Calculations with SevenNet-0 in SevenNet were carried out for 10 crystals of space group P3, and the resulting density and volume per atom are tabulated below. Unlike the other values, the mean atomic mass is obtained from the formula alone.

\begin{tabular}{lrrr}
\hline
crystal & density (g/cm³) & mean atomic mass (u) & volume per atom (Å³) \\
\hline
Na2PBrO8 & 1.5 & 24 & 26.399 \\
Na2PIO8 & 1.6 & 28 & 28.418 \\
Si3GeO8 & 2.4 & 24 & 16.680 \\
Si3SnO8 & 2.5 & 28 & 18.035 \\
SiGe2SnO8 & 3.0 & 35 & 19.070 \\
WSiGe2O8 & 3.2 & 40 & 20.938 \\
Si2SbAs3O14 & 3.7 & 31 & 13.928 \\
Si2Sb3AsO14 & 4.1 & 36 & 14.755 \\
Ta3Nb2CrN6 & 10.5 & 72 & 11.383 \\
Ta2NbN3 & 11.9 & 83 & 11.603 \\
\hline
\end{tabular}

Na2PIO8 has the largest volume per atom of the table, 28.418 Å³, and Ta3Nb2CrN6 the smallest, 11.383 Å³. Crystals with a higher density tend to have a smaller volume per atom. WSiGe2O8 does not follow this tendency. Compared with Si3GeO8, it has the higher density (3.2 g/cm³ against 2.4 g/cm³), but the larger volume per atom (20.938 Å³ against 16.680 Å³). A mean atomic mass of 40 u is found for WSiGe2O8, compared with 24 u for Si3GeO8. This difference outweighs the larger volume per atom of WSiGe2O8, and so WSiGe2O8 is the denser of the two.